# Crystals of space group P4/mmm: elastic constant C11 and mean nearest-neighbour distance

Here are 7 crystals of space group P4/mmm with their elastic constant C11 and mean nearest-neighbour distance. The values come from PET-OMat-S calculations run in UPET 0.3.1.

\begin{tabular}{lrr}
\hline
crystal & C11 (GPa) & mean nearest-neighbour distance (Å) \\
\hline
NbWC2 & 518.5 & 2.2153 \\
Ba2TaFeO6 & 291.1 & 2.1689 \\
MgNbPt2 & 290.3 & 2.8013 \\
Fe4CoPd5 & 273.2 & 2.6759 \\
TaNbMo6 & 135.8 & 2.6588 \\
In4NiAg & 90.2 & 2.7446 \\
Cs2ZnPbBr6 & 39.0 & 2.9654 \\
\hline
\end{tabular}

There is a general tendency for the mean nearest-neighbour distance to be smaller where the elastic constant C11 is higher, with some exceptions. MgNbPt2 doesn't fit that tendency. Its elastic constant C11 is higher than that of TaNbMo6 (290.3 GPa against 135.8 GPa), yet its mean nearest-neighbour distance is larger (2.8013 Å against 2.6588 Å). Ba2TaFeO6 and MgNbPt2 have nearly the same elastic constant C11 (291.1 GPa and 290.3 GPa), but clearly different values of mean nearest-neighbour distance: 2.1689 Å and 2.8013 Å. The elastic constant C11 ranges from 39.0 GPa for Cs2ZnPbBr6 up to 518.5 GPa for NbWC2.